**Crystals of space group P2/m: calculated maximum atomic spin moment, volume per atom and formation energy**

The following table gives calculated values of maximum atomic spin moment, volume per atom and formation energy for 6 crystals of space group P2/m. The calculations were carried out in the unnamed plane-wave code at the r2SCAN level.

| crystal | max. spin moment of an atom (μB) | volume per atom (Å³) | formation energy (eV/atom) |
|---|---|---|---|
| Mn3Co2Ni7 | 3.55 | 11.34 | -0.16 |
| NaCr2S4 | 2.65 | 19.82 | -1.07 |
| Hf2TiCrN4 | 2.12 | 10.45 | -1.58 |
| HfTiMo2O8 | 1.05 | 11.47 | -2.72 |
| Ti3VO8 | 0.84 | 10.29 | -3.12 |
| Ti3TaO8 | 0.28 | 10.85 | -3.24 |

At the upper end of the formation energy values stands Mn3Co2Ni7 with -0.16 eV/atom, and at the lower end stands Ti3TaO8 with -3.24 eV/atom. The ranking by maximum atomic spin moment and the ranking by formation energy coincide for every crystal in the table.